### Calculated band gaps of crystals that contain tin

For this numerical experiment the band gaps of 8 crystals that contain tin were calculated with LDA, using Quantum ESPRESSO 7.5, and the results are collected in the following table. Before these calculations, the crystal structures had been relaxed with PBE+D3(BJ). The column giving the mean atomic mass is determined by the formula of each crystal rather than by the calculations.

| crystal | structure | mean atomic mass (u) | band gap (eV) |
|---|---|---|---|
| MgSnO3 | P4mm | 38.2 | 1.149 |
| PtSn2SeS5 | Cm | 74.6 | 0.700 |
| Sn4Se3S5 | P3m1 | 72.7 | 0.385 |
| ZrHfSnS6 | P3m1 | 64.5 | 0.655 |
| SnNCl | P3m1 | 56.1 | 0.675 |
| ZrSnTeSe3 | P3m1 | 95.7 | 0.000 |
| TaSnSeS3 | P3m1 | 79.1 | 0.000 |
| WSnTeS3 | P3m1 | 87.7 | 0.000 |

On the whole, the band gap is smaller where the mean atomic mass is higher, even if not every pair of crystals follows this pattern. Not all crystals follow the trend, as PtSn2SeS5 and ZrHfSnS6 show. The mean atomic mass is higher for PtSn2SeS5 (74.6 u versus 64.5 u), but the band gap of PtSn2SeS5, 0.700 eV, is larger than that of ZrHfSnS6, 0.655 eV.